# Worked example: band gap, volume per atom and lattice parameter c of crystals of space group Pnnm that contain sulfur

The table below lists the band gap, volume per atom and lattice parameter c of 6 crystals of space group Pnnm that contain sulfur. All values were calculated with r2SCAN in VASP.

```
crystal  band gap (eV)  volume per atom (Å³)   c (Å)
FeS2             1.299                  13.5  3.3800
RuS2             0.961                  15.4  3.5789
OsS2             0.331                  15.6  3.6240
AlS              2.126                  23.1  3.6225
InS              1.826                  24.9  3.9615
LaAuS2           1.932                  25.7  4.4488
```

The lattice parameter c ranges from 3.3800 Å for FeS2 to 4.4488 Å for LaAuS2. A larger volume per atom mostly goes with a larger lattice parameter c in this table, but not in every case. Not all crystals follow the trend, as AlS and OsS2 show. The volume per atom is larger for AlS (23.1 Å³ versus 15.6 Å³), but the lattice parameter c of AlS, 3.6225 Å, is smaller than that of OsS2, 3.6240 Å.